# Density of states near the Fermi level, distance to the site's neighbours and change in volume per atom for a set of point defects in crystals that contain germanium

This table holds calculated values of the density of states near the Fermi level, distance to the site's neighbours and change in volume per atom for 10 point defects in crystals that contain germanium. All calculations used PBEsol and were run in the unnamed code.

```
crystal       crystal structure                      defect  DOS within 0.4 eV of the Fermi level (states/eV per atom)  mean distance to neighbours (Å)  change in volume (%)
V3GeN                      Cmcm   C-doped, cell of 30 atoms                                                       0.78                            1.997                   0.2
NiPdGe                   P4/nmm  As-doped, cell of 24 atoms                                                       0.32                            2.494                   0.4
MnCoGe2                  P6/mmm  Pd-doped, cell of 36 atoms                                                       0.63                            2.546                   1.6
IrGe4                    P3_121  As-doped, cell of 30 atoms                                                       0.23                            2.549                   0.0
PdGe                       Pnma                      25% Si                                                       0.28                            2.605                  -2.0
GeSn                       P3m1  Ti-doped, cell of 24 atoms                                                       0.27                            2.624                  -2.6
Ni4Pt4Si5Ge3                 Pm                    12.5% Ga                                                       0.33                            2.710                   0.9
Ti4Si5Ge3                    C2  Sb-doped, cell of 36 atoms                                                       0.35                            2.768                   1.4
Ta2SiGe                    Pmm2  Ga-doped, cell of 32 atoms                                                       0.37                            2.860                   0.2
ThGeSe                   I4/mmm                      10% Cl                                                       0.26                            3.039                  -0.4
```

Of all entries, Pd-doped MnCoGe2 has the largest change in volume per atom (1.6 %), while Ti-doped GeSn has the smallest (-2.6 %). As a rule, the change in volume per atom tends to be larger where the density of states near the Fermi level is higher. Against the tendency, the change in volume per atom of C-doped V3GeN is smaller than that of Sb-doped Ti4Si5Ge3 (0.2 % against 1.4 %), even though C-doped V3GeN has the higher density of states near the Fermi level (0.78 states/eV per atom against 0.35 states/eV per atom). For the 3 entries that contain silicon, the change in volume per atom averages 0.8 %. The remaining entries average -0.4 %.